Table of density of states near the Fermi level, mean nearest-neighbour distance and basal-plane product of resistivity and mean free path for a set of crystals that contain vanadium

For 17 crystals that contain vanadium, the density of states near the Fermi level, mean nearest-neighbour distance and basal-plane product of resistivity and mean free path have been calculated with r2SCAN, using the unnamed code. The results are collected in the table below. The column for mean atomic mass requires no calculation, since it is determined by the formula. Whether every one of these crystals can be prepared is not shown by calculations of this kind, and some exist only on paper.

```
crystal    structure  DOS within 0.2 eV of the Fermi level (states/eV per atom)  mean nearest-neighbour distance (Å)  mean atomic mass (u)  basal-plane product of resistivity and mean free path (×10⁻¹⁶ Ω m²)
VWC2           P-4m2                                                      0.591                                 1.98                 64.70                                                                  9.4
VWC            I-4m2                                                      0.659                                 2.01                 82.26                                                                  8.2
TiVC             R3m                                                      0.828                                 2.04                 36.94                                                                 10.1
TaVN            P3m1                                                      0.488                                 2.06                 81.97                                                                 10.1
VAlC2           R-3m                                                      0.216                                 2.08                 25.49                                                                 12.9
V2B        CdI2 type                                                      0.685                                 2.10                 37.56                                                                  7.4
ZrTaVN3          P-6                                                      0.355                                 2.11                 60.86                                                                 25.2
VMoC2          P-3m1                                                      0.757                                 2.14                 42.73                                                                  7.4
TaNbVC2          R3m                                                      0.370                                 2.14                 69.76                                                                 13.4
NbVB            P3m1                                                      0.693                                 2.16                 51.55                                                                  8.1
V2GaC           R-3m                                                      0.607                                 2.19                 45.90                                                                 12.1
TiVSi         P4/nmm                                                      0.732                                 2.47                 42.30                                                                  9.2
V2Ga          I4/mmm                                                      0.841                                 2.57                 57.20                                                                  7.5
TaVGe         P4/nmm                                                      0.559                                 2.58                101.51                                                                 13.4
HfTaV2Ge2       P4mm                                                      0.357                                 2.61                101.10                                                                 16.1
V3W           P4/mmm                                                      1.361                                 2.62                 84.17                                                                  4.6
V2In          I4/mmm                                                      0.638                                 2.62                 72.23                                                                  8.9
```

The table shows a tendency for the density of states near the Fermi level to decrease as the basal-plane product of resistivity and mean free path increases, though not without exceptions. This does not hold for TiVC and VWC. The basal-plane product of resistivity and mean free path is 10.1 ×10⁻¹⁶ Ω m² for TiVC and 8.2 ×10⁻¹⁶ Ω m² for VWC, while the density of states near the Fermi level is 0.828 states/eV per atom and 0.659 states/eV per atom, so the density of states near the Fermi level of TiVC is higher. For the 5 entries that contain tantalum, the mean basal-plane product of resistivity and mean free path amounts to 15.6 ×10⁻¹⁶ Ω m², as against 8.8 ×10⁻¹⁶ Ω m² for the remainder. Of the crystals in the table, ZrTaVN3 has the largest basal-plane product of resistivity and mean free path, at 25.2 ×10⁻¹⁶ Ω m², and V3W the smallest, at 4.6 ×10⁻¹⁶ Ω m².